Crystals of space group Fmmm: density and volume per atom

The density and volume per atom of 10 crystals of space group Fmmm were calculated with PBE, using the unnamed plane-wave code, and are given in the table. The mean atomic mass is fixed by the formula and is not a result of the runs.

| crystal | mean atomic mass (u) | density (g/cm³) | volume per atom (Å³) |
|---|---|---|---|
| Re | 186 | 20.621 | 14.99 |
| Ba | 137 | 3.596 | 63.42 |
| Zr | 91 | 6.424 | 23.58 |
| WMo2Ge6 | 90 | 9.725 | 15.40 |
| Rb | 85 | 1.518 | 93.47 |
| Ni3Cu2 | 61 | 8.934 | 11.27 |
| Sc | 45 | 2.968 | 25.15 |
| Cl | 35 | 1.490 | 39.52 |
| Al | 27 | 2.634 | 17.01 |
| MgSi3N2 | 23 | 2.103 | 17.97 |

- On the whole, density runs against volume per atom: the larger the volume per atom, the lower the density, with exceptions.
- Ba and MgSi3N2 go against this: Ba has the larger volume per atom (63.42 Å³ against 17.97 Å³) but the higher density (3.596 g/cm³ against 2.103 g/cm³).
- Mean atomic mass: 137 u for Ba, 23 u for MgSi3N2. Because of this, Ba is denser than MgSi3N2 even though its atoms take up more room.
- Zr is another exception: its volume per atom is larger than that of Al (23.58 Å³ against 17.01 Å³), yet its density is higher (6.424 g/cm³ against 2.634 g/cm³).
- Zr has the larger volume per atom but is denser than Al, because its atoms are heavier on average (91 u against 27 u).
- Re has the highest density at 20.621 g/cm³. Cl has the lowest density at 1.490 g/cm³.